Volume per atom, refractive index and birefringence of crystals of space group I-42m that contain oxygen

Each row gives volume per atom, refractive index and birefringence for one of 10 crystals of space group I-42m that contain oxygen. The numbers were calculated with PBE, using VASP.

| crystal | volume per atom (Å³) | long-wavelength refractive index | birefringence, extraordinary less ordinary index |
|---|---|---|---|
| BaSrHf2O6 | 14.39 | 2.12 | 0.019 |
| K3NbO8 | 16.00 | 1.64 | −0.007 |
| Cs3NbO8 | 20.10 | 1.69 | −0.013 |
| Rb3NbO8 | 17.76 | 1.64 | −0.013 |
| ZrHf2SnO8 | 11.51 | 2.27 | −0.107 |
| ZrHf3O8 | 11.31 | 2.27 | −0.129 |
| Hf3TiO8 | 11.05 | 2.32 | −0.147 |
| Zr3HfO8 | 11.47 | 2.32 | −0.148 |
| Zr2HfTiO8 | 11.22 | 2.36 | −0.166 |
| HfTi3O8 | 10.45 | 2.64 | −0.365 |

Crystals with a higher refractive index mostly have a smaller volume per atom. Compare Cs3NbO8 (refractive index 1.69, volume per atom 20.10 Å³) with K3NbO8 (refractive index 1.64, volume per atom 16.00 Å³). Here the crystal with the higher refractive index has the larger volume per atom. The series K3NbO8 16.00 Å³, Rb3NbO8 17.76 Å³, Cs3NbO8 20.10 Å³ changes one element down a group. The volume per atom goes up with every step. Of all entries, Cs3NbO8 has the largest volume per atom, 20.10 Å³. HfTi3O8 has the smallest one, 10.45 Å³. The 3 crystals that contain niobium have a mean volume per atom of 17.95 Å³. The others average 11.63 Å³.